## How point defects in crystals that contain copper compare in density of states near the Fermi level and distance to the site's neighbours

Using PBEsol as implemented in VASP, we computed the density of states near the Fermi level and distance to the site's neighbours of 15 point defects in crystals that contain copper, and the table shows them side by side.

| crystal | crystal structure | defect | DOS within 0.4 eV of the Fermi level (states/eV per atom) | mean distance to neighbours (Å) |
|---|---|---|---|---|
| Cu3Au3Sn2 | Amm2 | 8.33% Zn | 0.29 | 2.87 |
| NiCuAgSn | Pm | 25% In | 0.41 | 2.86 |
| TaAl5CuMo | P4/mmm | Ge-doped, cell of 32 atoms | 0.31 | 2.79 |
| Al3Cu | C2/m | Ge-doped, cell of 36 atoms | 0.35 | 2.78 |
| Cu7Ag2Au3 | P-4m2 | 14.3% Mn | 0.36 | 2.75 |
| Cu2Sb | P4/nmm | Mg-doped, cell of 24 atoms | 0.30 | 2.75 |
| ZrTiCu2 | Cm | 25% Ag | 0.97 | 2.71 |
| Cu3Ag | C2/m | 3.7% Pd | 0.30 | 2.65 |
| LaCuSi | P6_3/mmc | Sn-doped, cell of 24 atoms | 0.61 | 2.58 |
| Al2Cu | I4/mcm | 25% Pt | 0.34 | 2.58 |
| Al2NiCu | P4/mmm | 12.5% Pt | 0.24 | 2.56 |
| Co5Cu | P-62m | 16.7% Ni | 0.89 | 2.44 |
| CuRh2Se4 | spinel | 3.12% As | 0.38 | 2.39 |
| InCu3O2 | R-3m | Zn-doped, cell of 24 atoms | 0.17 | 1.98 |
| Cu2NF | P-4m2 | 12.5% C | 0.34 | 1.87 |

Knowing the density of states near the Fermi level of a crystal here says little about its distance to the site's neighbours.